### Band gap, electron affinity and surface energy for a set of films that contain arsenic

The table below lists the calculated band gap, electron affinity and surface energy of 14 films that contain arsenic. All values were obtained with r2SCAN in VASP.

<table>
<tr><th>crystal</th><th>crystal structure</th><th>film</th><th>band gap (eV)</th><th>electron affinity (eV)</th><th>surface energy (J/m²)</th></tr>
<tr><td>Ga2InSbAs2(100)</td><td>Imm2</td><td>8.4 Å</td><td>1.16</td><td>3.78</td><td>0.5</td></tr>
<tr><td>AlGa2As3(11-20)</td><td>P3m1</td><td>6.0 Å</td><td>0.57</td><td>4.83</td><td>0.8</td></tr>
<tr><td>GaIn2SbAs2(010)</td><td>Cm</td><td>4.3 Å</td><td>1.59</td><td>3.64</td><td>0.4</td></tr>
<tr><td>BaRu2As2(101)</td><td>I4/mmm</td><td>3.9 Å</td><td>0.18</td><td>4.13</td><td>1.3</td></tr>
<tr><td>MgSnAs2(110)</td><td>I-42d</td><td>6.5 Å</td><td>0.70</td><td>4.62</td><td>0.7</td></tr>
<tr><td>In2AsP(11-20)</td><td>R3m</td><td>8.4 Å</td><td>1.38</td><td>3.92</td><td>0.6</td></tr>
<tr><td>Ga6SbAs5(10-10)</td><td>P31m</td><td>6.1 Å</td><td>0.95</td><td>4.46</td><td>0.6</td></tr>
<tr><td>Al2InSb2As(010)</td><td>Cm</td><td>8.7 Å</td><td>1.19</td><td>3.93</td><td>0.6</td></tr>
<tr><td>Sr3As4(010)</td><td>Fdd2</td><td>4.4 Å</td><td>1.31</td><td>2.17</td><td>0.5</td></tr>
<tr><td>Al2AsP(11-20)</td><td>R3m</td><td>5.9 Å</td><td>0.63</td><td>5.02</td><td>1.0</td></tr>
<tr><td>AlInAs2(11-20)</td><td>R3m</td><td>6.3 Å</td><td>0.75</td><td>4.67</td><td>0.7</td></tr>
<tr><td>AlGa4Sb2As3(11-20)</td><td>R3m</td><td>8.3 Å</td><td>1.12</td><td>3.96</td><td>0.6</td></tr>
<tr><td>Al2GaAs3(11-20)</td><td>P3m1</td><td>10.1 Å</td><td>1.12</td><td>4.34</td><td>0.8</td></tr>
<tr><td>Ga3As2P(100)</td><td>I-4m2</td><td>10.0 Å</td><td>1.08</td><td>4.18</td><td>0.8</td></tr>
</table>

Among these crystals, GaIn2SbAs2(010) has the largest band gap (1.59 eV), while BaRu2As2(101) has the smallest (0.18 eV). When the crystals are compared pairwise, the one with the higher surface energy mostly has the smaller band gap.

An exception is found in In2AsP(11-20) and Ga2InSbAs2(100). The surface energy is 0.6 J/m² for In2AsP(11-20) and 0.5 J/m² for Ga2InSbAs2(100), so In2AsP(11-20) has the higher surface energy, while its band gap, 1.38 eV, is larger than that of Ga2InSbAs2(100), 1.16 eV. The 5 crystals that contain indium have a mean band gap of 1.21 eV, the others one of 0.85 eV.